Crystals of space group F-43m: calculated Fermi velocity and density of states near the Fermi level

The table below lists the Fermi velocity and density of states near the Fermi level of 11 crystals of space group F-43m, which I calculated with PBEsol in FLEUR. The crystal structures were relaxed beforehand with PBE. The column with the mean atomic mass comes from the formula alone.

| crystal | mean Fermi velocity (×10⁵ m/s) | DOS within 0.2 eV of the Fermi level (states/eV per atom) | mean atomic mass (u) |
|---|---|---|---|
| MnGaNiPt | 4.766 | 0.63 | 95 |
| NiCuPdSn | 6.953 | 0.50 | 87 |
| Ni2AgSn | 5.599 | 0.64 | 86 |
| Cu2Te | 4.782 | 0.27 | 85 |
| NiCu2Sn | 8.240 | 0.40 | 76 |
| GaNiCuPd | 5.472 | 0.55 | 75 |
| AlNiAgRu | 2.504 | 1.11 | 74 |
| NiCu2Ag | 5.681 | 0.47 | 73 |
| Li2AuGe | 9.512 | 0.27 | 71 |
| AlCdNiCu | 8.319 | 0.40 | 65 |
| AlNiCu2 | 7.896 | 0.42 | 53 |

No crystal in the table exceeds Li2AuGe in Fermi velocity (9.512 ×10⁵ m/s), and none falls below AlNiAgRu (2.504 ×10⁵ m/s). Crystals with a higher Fermi velocity tend to have a lower density of states near the Fermi level, though not in every case.

Not every crystal fits. Compared with Cu2Te, NiCuPdSn has a higher Fermi velocity (6.953 ×10⁵ m/s versus 4.782 ×10⁵ m/s) but a higher density of states near the Fermi level (0.50 states/eV per atom versus 0.27 states/eV per atom). Taking only the 3 crystals that contain silver, I get a mean Fermi velocity of 4.595 ×10⁵ m/s, compared with 6.993 ×10⁵ m/s for all other entries. The Fermi velocity of MnGaNiPt, 4.766 ×10⁵ m/s, is close to that of Cu2Te, 4.782 ×10⁵ m/s. Their densities of states near the Fermi level are not close: 0.63 states/eV per atom for MnGaNiPt and 0.27 states/eV per atom for Cu2Te. Calculations of this kind cannot tell me whether every crystal here can be made, and some are known only on paper.